Point defects in crystals that contain tantalum: defect formation energy, maximum shift of a host atom and outward shift of the neighbours

The table below lists the defect formation energy, maximum shift of a host atom and outward shift of the neighbours of 8 point defects in crystals that contain tantalum, all calculated with PET-OMAD-S in UPET.

```
crystal,crystal structure,defect,defect formation energy (eV),max. shift of a host atom (Å),mean outward shift of neighbours (Å)
TaSiC2,P6_3mc,"C vacancy (3-fold site), cell of 31 atoms",1.3,0.4,-0.04
TaReTe2S2,Imm2,"S-on-Re antisite, cell of 24 atoms",2.2,0.3,-0.04
Ta2Nb3N5,P-6m2,"Nb vacancy (site 1 of 2), cell of 39 atoms",2.9,0.1,0.08
Ta2Be,I4/mcm,"Be-on-Ta antisite, cell of 24 atoms",2.1,0.1,0.00
TaNbC2,P4/mmm,"Ta vacancy, cell of 31 atoms",4.5,0.1,0.01
TaNbAl6,Cmmm,"Al vacancy (site 1 of 3), −0.75% biaxial strain in the (010) plane, cell of 31 atoms",1.9,0.1,-0.03
ZrTaC2,R-3m,"Ta-on-Zr antisite, cell of 28 atoms",0.8,0.0,-0.05
TaNb3N4,Imm2,"N vacancy (next to 5 Nb and 1 Ta), cell of 31 atoms",2.3,0.0,-0.03
```

Of the crystals listed, the Nb vacancy in Ta2Nb3N5 has the largest outward shift of the neighbours, at 0.08 Å, whilst the Ta-on-Zr antisite in ZrTaC2 has the smallest, at -0.05 Å. On the whole, crystals with a higher defect formation energy also have a larger outward shift of the neighbours. The tendency is not without exceptions. The S-on-Re antisite in TaReTe2S2 goes against this: its defect formation energy is higher than that of the Al vacancy in TaNbAl6 (2.2 eV against 1.9 eV), yet its outward shift of the neighbours is smaller (-0.04 Å against -0.03 Å).